This table covers 9 films that contain tin. For each crystal it gives surface energy and mean nearest-neighbour distance, as calculated with MACE-MPA-0 in MACE 0.3.16.

| crystal | crystal structure | film | surface energy (J/m²) | mean nearest-neighbour distance (Å) |
|---|---|---|---|---|
| PbSnS2(110) | Pmc2_1 | 14.8 Å | 0.2 | 2.6490 |
| CuSn4(110) | Ccce | 5.6 Å | 0.3 | 2.6829 |
| GeSnTeSe(11-20) | R3m | 6.3 Å | 0.3 | 2.6787 |
| CaSn(010) | Cmcm | 11.5 Å | 0.4 | 3.1466 |
| Cu2SnS3(010) | Cc | 17.2 Å | 0.4 | 2.3146 |
| Cu3Sn(100) | Pmmn | 6.5 Å | 0.8 | 2.6402 |
| Li2SnN2(10-11) | P-3m1 | 10.0 Å | 1.1 | 2.0179 |
| GeSn2N4(010) | P2_1/m | 8.3 Å | 1.3 | 1.9141 |
| GeSnO4(001) | P2/c | 10.1 Å | 1.3 | 1.9013 |

The mean nearest-neighbour distance is largest for CaSn(010) (3.1466 Å). It is smallest for GeSnO4(001) (1.9013 Å). Where the mean nearest-neighbour distance is larger, the surface energy is usually lower. One exception is CaSn(010). Its mean nearest-neighbour distance of 3.1466 Å exceeds the 2.6490 Å of PbSnS2(110). Its surface energy, 0.4 J/m², is nevertheless higher than the 0.2 J/m² of PbSnS2(110).